**Calculated static permittivity and band gap of crystals that contain arsenic**

Calculations with the unnamed plane-wave code at the r2SCAN level furnish the static permittivity and band gap of the 9 crystals that contain arsenic collected in the following table.

```
crystal	static relative permittivity	band gap (eV)
Tl3AsS3 (R3m)	21.50	1.342
CsBa2AsBr2 (P-6m2)	10.61	1.358
Mg2Ge2As3P (C2)	11.73	1.460
Al2Ga2As3P (P-4m2)	11.41	1.587
Al2AsP (Ima2)	9.86	1.618
Mg2GeSnAsP3 (P1)	11.05	1.741
Al4GaInAs2P4 (C2)	10.68	1.763
LiAl3As2Se2 (P-4m2)	8.42	2.263
Al5AsN4 (I-4)	9.97	2.379
```

The static permittivity is highest for Tl3AsS3, with 21.50, and lowest for LiAl3As2Se2, with 8.42. The static permittivity and the band gap broadly move in opposite directions: where the one is higher, the other is usually smaller. The tendency does not hold for Al2Ga2As3P and CsBa2AsBr2. Although the static permittivity of Al2Ga2As3P is higher (11.41 as against 10.61), its band gap of 1.587 eV is larger than the 1.358 eV of CsBa2AsBr2.